Listed below are the maximum atomic spin moment and gap between filled and empty levels of 12 point defects in crystals that contain bismuth. All values were calculated with PBE using Quantum ESPRESSO 7.5.

| crystal | crystal structure | defect | max. spin moment of an atom (μB) | gap between filled and empty levels (eV) |
|---|---|---|---|---|
| MnBi2Te4 | – | Ge-doped, sheet, cell of 28 atoms | 4.3 | 0.78 |
| AlFeBi2O6 | R3 | Sn-doped, cell of 30 atoms | 3.7 | 0.02 |
| LaFe2BiO6 | R3 | Co-doped, cell of 30 atoms | 3.5 | 0.04 |
| ScFe2BiO6 | R3 | Ni-doped, cell of 40 atoms | 3.5 | 0.00 |
| YAl2BiO6 | R32 | Ti-doped, cell of 40 atoms | 0.7 | 0.00 |
| Bi2SeO2 | I4/mmm | Ti-doped, cell of 25 atoms | 0.5 | 0.00 |
| Cs2BiSbO4 | C2 | 12.5% N | 0.3 | 0.42 |
| NbSi2BiO8 | I-4m2 | V-doped, cell of 36 atoms | 0.3 | 0.03 |
| InBi2SbTe6 | – | Sb-on-Te antisite (next to 1 Bi and 2 In), sheet, cell of 20 atoms | 0.2 | 0.05 |
| Bi4BrCl3O4 | Amm2 | Bi interstitial, cell of 25 atoms | 0.2 | 0.22 |
| YGa2BiO6 | R3 | Ga vacancy (site 1 of 2), cell of 29 atoms | 0.1 | 0.04 |
| Li2NbBiO6 | R3 | Hf-doped, cell of 40 atoms | 0.1 | 0.00 |

The maximum atomic spin moment and the gap between filled and empty levels do not appear to be related in any clear way here.